Crystals of space group R-3c and their volume per atom and density

For 7 crystals of space group R-3c we calculated the volume per atom and density with SevenNet-0 in SevenNet, and the table collects those values. The mean atomic mass isn't something we calculated. It follows directly from the formula.

| crystal | volume per atom (Å³) | mean atomic mass (u) | density (g/cm³) |
|---|---|---|---|
| NaTaO3 | 12.232 | 50.4 | 6.8 |
| NiBiO3 | 11.397 | 63.1 | 9.2 |
| DyAlO3 | 10.351 | 47.5 | 7.6 |
| YCrO3 | 11.430 | 37.8 | 5.5 |
| MgCO3 | 9.646 | 16.9 | 2.9 |
| RhF3 | 13.022 | 40.0 | 5.1 |
| Ni3C | 9.849 | 47.0 | 7.9 |

There's a tendency here. Where the mean atomic mass is higher, the density is usually higher as well. If you compare NaTaO3 with Ni3C, it goes against the trend. NaTaO3 has the higher mean atomic mass (50.4 u against 47.0 u), and still its density (6.8 g/cm³) is lower than that of Ni3C (7.9 g/cm³).

Although the atoms of NaTaO3 are heavier, it is the less dense of the two. The reason is that they take up more room: 12.232 Å³ per atom against 9.849 Å³ for Ni3C, and density is mean atomic mass divided by volume per atom. For density, the two ends are NiBiO3 at 9.2 g/cm³ and MgCO3 at 2.9 g/cm³.